### Crystals that contain yttrium compared by band gap and refractive index

Here we compare 8 crystals that contain yttrium. We calculate their band gap and refractive index with r2SCAN+D3(BJ), using the unnamed plane-wave code. The calculations start from crystal structures that r2SCAN has already relaxed.

```
crystal,band gap (eV),long-wavelength refractive index
Y2ScGaN4 (Pm),2.007,2.51
YScAlGaN4 (Pm),2.234,2.40
Y2ScAu3O6 (C2/m),2.764,2.36
Y2CdS4 (spinel),1.578,2.35
Y2ScCu3O6 (C2/m),2.733,2.22
Y2ScAg3O6 (C2/m),2.742,2.20
LaYAl2O6 (Imm2),4.671,2.04
YScO3 (Cm),4.366,2.01
```

- The refractive index ranges from 2.01 for YScO3 to 2.51 for Y2ScGaN4.
- The refractive index and the band gap mostly move in opposite directions in this table.
- The tendency fails for YScAlGaN4 against Y2CdS4: the refractive index of YScAlGaN4 is higher (2.40 versus 2.35), and still its band gap is larger (2.234 eV versus 1.578 eV).
- On average, the refractive index is 2.17 for the 5 crystals that contain oxygen and 2.42 for the others.
- Down the group, the refractive index does not move monotonically: Y2ScCu3O6 2.22, Y2ScAg3O6 2.20, Y2ScAu3O6 2.36.